**Calculated band gaps of crystals that contain oxygen**

Below are 13 crystals that contain oxygen with their band gaps. The values come from calculations with r2SCAN, run in VASP 6.6.1. The mean atomic mass is not a calculated result. It follows from the formula.

| crystal | band gap (eV) | mean atomic mass (u) |
|---|---|---|
| Pb2SO (Pmma) | 0.0 | 115.6 |
| Au6SbAsO8 (P23) | 0.0 | 94.2 |
| La2TiPbO6 (P4/mmm) | 0.0 | 62.9 |
| W18O49 (P2/m) | 0.0 | 61.1 |
| SrCaHf2O6 (Fm-3m) | 4.3 | 58.1 |
| Ba2MgO3 (P-3m1) | 2.5 | 57.8 |
| Ba2WMoO8 (I-4) | 4.6 | 56.9 |
| Zr3HfO8 (P-43m) | 4.6 | 48.3 |
| MgSnO3 (Pnma) | 3.0 | 38.2 |
| Sc2PbB2O7 (R32) | 4.6 | 35.9 |
| RbZnCO3F (P-6m2) | 1.7 | 32.8 |
| ZnSO4 (F-43m) | 5.3 | 26.9 |
| NaNO3 (R3m) | 3.1 | 17.0 |

The mean atomic mass and the band gap tend to move in opposite directions. A higher mean atomic mass mostly goes with a smaller band gap. One exception is SrCaHf2O6. It has a higher mean atomic mass than RbZnCO3F (58.1 u against 32.8 u), but a larger band gap (4.3 eV against 1.7 eV).

The results say nothing about whether each crystal can be made. Some of them exist only on paper.